We begin with a table of 11 crystals of four elements and their effective electron mass and density. The values come from calculations with PBEsol, carried out in VASP 6.6.1. The mean atomic mass follows from the formula alone, so it is not among the calculated results. The calculations describe each crystal as if it existed, but they do not show that it can be made, and some of these crystals exist only on paper.

| crystal | structure | mean atomic mass (u) | electron mass (mₑ) | density (g/cm³) |
|---|---|---|---|---|
| MgCd2HgTe4 | Pm | 120.01 | 0.06 | 5.85 |
| Ga3AsPN | P2_1 | 54.85 | 0.11 | 5.26 |
| AlGa9In2N12 | Cm | 43.84 | 0.15 | 6.11 |
| ZnCdSiO4 | Pmc2_1 | 38.55 | 0.23 | 6.41 |
| TaAlSn2O6 | Fm-3m | 54.13 | 0.23 | 7.61 |
| Ca2TiMnO6 | Fm-3m | 27.90 | 0.51 | 4.31 |
| ZrCu2WO6 | R-3 | 49.81 | 0.53 | 7.40 |
| Ti4Pt4Si3Ge | P-43m | 94.06 | 0.54 | 9.32 |
| LaAl2Bi5O12 | Cm | 71.49 | 0.57 | 8.06 |
| ZnSiBi2O6 | R3 | 60.74 | 0.58 | 8.83 |
| La3Al4BiO12 | Im-3m | 46.28 | 1.11 | 7.19 |

The density of Ti4Pt4Si3Ge, 9.32 g/cm³, is the highest in the table, while that of Ca2TiMnO6, 4.31 g/cm³, is the lowest. There is a tendency in the table for the density to be higher where the effective electron mass is larger. An exception is Ca2TiMnO6. Its effective electron mass (0.51 mₑ) is larger than that of AlGa9In2N12 (0.15 mₑ), while its density (4.31 g/cm³) is lower than that of AlGa9In2N12 (6.11 g/cm³). The mean density is 8.19 g/cm³ for the 3 crystals that contain silicon, and 6.47 g/cm³ for those that do not.